Lattice parameter a, effective electron mass and phonon-limited electron mobility at 300 K across a set of crystals with the half-Heusler structure

For 15 crystals with the half-Heusler structure, the table gives lattice parameter a, effective electron mass and phonon-limited electron mobility at 300 K as calculated with r2SCAN in VASP 6.6.1. Mobilities combine HSE06 bands (VASP) with GGA electron–phonon couplings (Quantum ESPRESSO).

```
crystal	a (Å)	electron mass (mₑ)	electron mobility at 300 K (cm²/(V s))
NbRhSi	5.8765	0.20	1084.01
ScPdSb	6.3482	0.82	95.57
HfInAu	6.4223	0.36	428.45
NaSrAs	7.1988	0.20	284.52
HfRuTe	6.2552	0.17	652.13
TaIrSi	5.9215	0.27	605.78
TaIrSn	6.1983	0.29	384.98
ZrPdGe	6.1356	0.71	159.57
ZrIrSb	6.3314	0.42	89.52
TaIrGe	5.9875	0.28	527.20
ZrGaAu	6.2637	0.45	404.87
LiGaC	4.9495	0.29	517.98
LiAlC	4.8968	0.27	983.00
ZrRuTe	6.2941	0.43	158.71
ZrRhAs	6.0750	0.37	136.65
```

As a rule, a higher phonon-limited electron mobility at 300 K goes with a smaller effective electron mass in this table. Compare LiGaC with NaSrAs: LiGaC has the higher phonon-limited electron mobility at 300 K, 517.98 cm²/(V s) against 284.52 cm²/(V s), and still its effective electron mass (0.29 mₑ) is larger than that of NaSrAs (0.20 mₑ). At the top of the range, ScPdSb reaches an effective electron mass of 0.82 mₑ. At the bottom stands HfRuTe with 0.17 mₑ. Step by step down the group, the effective electron mass goes up: TaIrSi 0.27 mₑ, TaIrGe 0.28 mₑ, TaIrSn 0.29 mₑ.